**Calculated volume per atom and band gap of crystals that contain tellurium**

Below you will find 16 crystals that contain tellurium, each with its volume per atom and band gap. These numbers were calculated, not measured: the method is rVV10, and the program is the unnamed code.

| crystal | volume per atom (Å³) | band gap (eV) |
|---|---|---|
| Re2TeSe2S (P3m1) | 21.52 | 0.000 |
| Mo4Te3Se4S (Pm) | 22.98 | 0.639 |
| WMo3Te4Se4 (P3m1) | 23.85 | 0.387 |
| WMoTe3S (P3m1) | 24.32 | 0.337 |
| ZrWTe2Se2 (P3m1) | 26.21 | 0.000 |
| Sc2GeTe2S2 (R3m) | 26.28 | 0.399 |
| HfVPd3Te10 (Cm) | 27.26 | 0.000 |
| As4Te4SeS (P2/m) | 27.38 | 0.356 |
| TaWTe4 (P-6m2) | 27.44 | 0.000 |
| PtWTe4 (P2/m) | 27.59 | 0.000 |
| Ti3WTe8 (P-6m2) | 28.06 | 0.000 |
| Ge5Sn2PbTe2Se6 (Cm) | 28.17 | 0.665 |
| BiTeS2 (C2) | 30.56 | 0.324 |
| SnSb2Te3S (Cm) | 32.09 | 0.000 |
| Te2C (Pbcn) | 33.67 | 0.548 |
| Bi2Te3 (R3m) | 36.63 | 0.175 |

Knowing the band gap of a crystal here does not tell you much about its volume per atom. Averaged over the 3 crystals that contain molybdenum, the band gap is 0.454 eV. Over all the others, it is 0.190 eV.